Calculated values of minimum direct gaps for 14 crystals of space group P3m1 that contain phosphorus are collected in the table. The calculations used LDA in GPAW. All structures come from an earlier relaxation with r2SCAN, a different method. Only the formula is needed for the mean atomic mass, so this column is not a calculated result.

```
crystal	minimum direct gap (eV)	mean atomic mass (u)
Al6SbAs4P	0.5	51
GaInP2	0.5	62
GaIn2AsP2	0.2	73
AlGa2AsP2	1.2	51
AlIn2AsP2	0.5	66
Ca2Mg4Bi3P	0.4	84
AlInAsP	0.6	62
Al5InP6	1.6	36
AlGaInP3	1.0	51
Ga5InP6	0.8	54
AlGaSbP	0.2	62
GaIn3P4	0.3	67
Ga3InP4	0.6	56
YAlP2	1.5	44
```

Crystals with a higher mean atomic mass mostly have a smaller minimum direct gap, though not without exceptions. Ca2Mg4Bi3P runs against this: its mean atomic mass is higher than that of AlGaSbP (84 u against 62 u), yet its minimum direct gap, 0.4 eV, is larger than the 0.2 eV of AlGaSbP. The 8 crystals that contain aluminium have a mean minimum direct gap of 0.9 eV, the others one of 0.5 eV.